The table lists the defect formation energy, outward shift of the neighbours and maximum shift of a host atom of 7 point defects in crystals that contain palladium, as calculated with PET-OMAD-S in UPET.

```
crystal,crystal structure,defect,defect formation energy (eV),mean outward shift of neighbours (Å),max. shift of a host atom (Å)
MgPd5P,P4/mmm,"Mg-on-Pd antisite (12-fold site), cell of 28 atoms",-0.08,0.01,0.127
LaScPd6,P4/mmm,"La vacancy, cell of 31 atoms",4.54,-0.14,0.281
PdF3,R-3c,"F vacancy, cell of 31 atoms",0.89,-0.08,0.205
SrPd2,cubic Laves,"Sr vacancy, cell of 23 atoms",2.18,-0.06,0.456
Al2Ga2PdGe,R3m,"Ge-on-Pd antisite, cell of 24 atoms",2.26,0.12,0.165
Pd3Sn,Cu3Au type,"Sn-on-Pd antisite, cell of 32 atoms",3.02,0.03,0.165
Pd3Bi2S2,R-3m,"Bi-on-Pd antisite, cell of 28 atoms",1.80,0.33,0.386
```

The maximum shift of a host atom ranges from 0.127 Å for the Mg-on-Pd antisite in MgPd5P to 0.456 Å for the Sr vacancy in SrPd2. The values in the table give no indication of a clear link between the defect formation energy and the maximum shift of a host atom.